## Crystals of space group Cmmm, degree of spin polarisation near the Fermi level, net spin moment per atom and density of states near the Fermi level

The table holds 7 crystals of space group Cmmm with their degree of spin polarisation near the Fermi level, net spin moment per atom and density of states near the Fermi level, all calculated with PBEsol using VASP 6.6.1.

| crystal | degree of spin polarisation (%) | net moment per atom (μB) | DOS within 0.2 eV of the Fermi level (states/eV per atom) |
|---|---|---|---|
| MnW | 38 | 0.620 | 0.88 |
| Co3Si2Ge | 48 | 0.253 | 0.85 |
| TiVO4 | 97 | 0.167 | 0.46 |
| Al4CoPtRu2 | 5 | 0.015 | 0.39 |
| VCrS4 | 17 | 0.336 | 0.68 |
| MnPd7 | 9 | 0.597 | 1.55 |
| CrSiO4 | 100 | 0.333 | 0.29 |

Of all rows, MnPd7 shows the highest density of states near the Fermi level, at 1.55 states/eV per atom. The lowest density of states near the Fermi level belongs to CrSiO4, at 0.29 states/eV per atom. Where the density of states near the Fermi level is higher, the net spin moment per atom is usually larger too. The rule is not strict. TiVO4 and CrSiO4 do not fit the trend: density of states near the Fermi level 0.46 states/eV per atom against 0.29 states/eV per atom, yet net spin moment per atom 0.167 μB against 0.333 μB, so the net spin moment per atom of TiVO4 is smaller.